Computed maximum atomic spin moment and density of states near the Fermi level for a set of point defects in crystals that contain tellurium

Here we look at 6 point defects in crystals that contain tellurium. Their maximum atomic spin moment and density of states near the Fermi level, as listed below, are results of calculations with r2SCAN+rVV10, performed in VASP 6.6.1.

| crystal | crystal structure | defect | max. spin moment of an atom (μB) | DOS within 0.4 eV of the Fermi level (states/eV per atom) |
|---|---|---|---|---|
| V2Mo2Te7Se | P3m1 | Te vacancy (site 6 of 7), cell of 35 atoms | 1.9 | 0.244 |
| VReMo2Te8 | Pmm2 | 6.25% Br | 1.2 | 0.326 |
| Ge2Sb2Te5 | P-3m1 | Ti-doped, cell of 36 atoms | 1.2 | 0.327 |
| MnGe2Te4 | R-3m | Bi-doped, cell of 28 atoms | 4.0 | 0.391 |
| FeTe | P4/nmm | Fe interstitial, cell of 33 atoms | 2.9 | 0.553 |
| TiMoTe2S2 | P-6m2 | W-doped, cell of 24 atoms | 0.1 | 0.593 |

If we compare maximum atomic spin moment and density of states near the Fermi level, no consistent pattern emerges in this set. Among these crystals, the density of states near the Fermi level is highest for W-doped TiMoTe2S2 and lowest for the Te vacancy in V2Mo2Te7Se, with values of 0.593 states/eV per atom and 0.244 states/eV per atom respectively.